Calculations with MACE-MPA-0 in MACE give the longitudinal speed of sound and transverse speed of sound for the 9 crystals that contain platinum in the table below.

| crystal | structure | longitudinal speed of sound (km/s) | transverse speed of sound (km/s) |
|---|---|---|---|
| Co3Ni3Pt2 | C2/m | 5.42 | 2.96 |
| Ni3PtSi2Ge2 | Pm | 5.18 | 2.71 |
| Fe4NiPd2Pt | C2/m | 5.07 | 2.64 |
| Fe3Co3Pt2 | Pmmm | 5.07 | 2.63 |
| CaZnPt3O8 | R3m | 4.47 | 1.98 |
| TiPdPt2 | P4mm | 4.41 | 2.02 |
| NiAg2PtSi4 | Pm | 3.97 | 1.92 |
| PdPt3Te3Se5 | R3 | 3.54 | 1.74 |
| Au3Pt | Cu3Au type | 3.28 | 1.30 |

The transverse speed of sound is highest for Co3Ni3Pt2, at 2.96 km/s, and lowest for Au3Pt, at 1.30 km/s. In most of the table, the longitudinal speed of sound grows with the transverse speed of sound, so that a higher transverse speed of sound tends to come with a higher longitudinal speed of sound. One exception: TiPdPt2 has a higher transverse speed of sound than CaZnPt3O8 (2.02 km/s against 1.98 km/s), while its longitudinal speed of sound is lower (4.41 km/s against 4.47 km/s). Splitting the table in two, we find a mean transverse speed of sound of 2.56 km/s for the 4 crystals that contain nickel and of 1.93 km/s for the rest.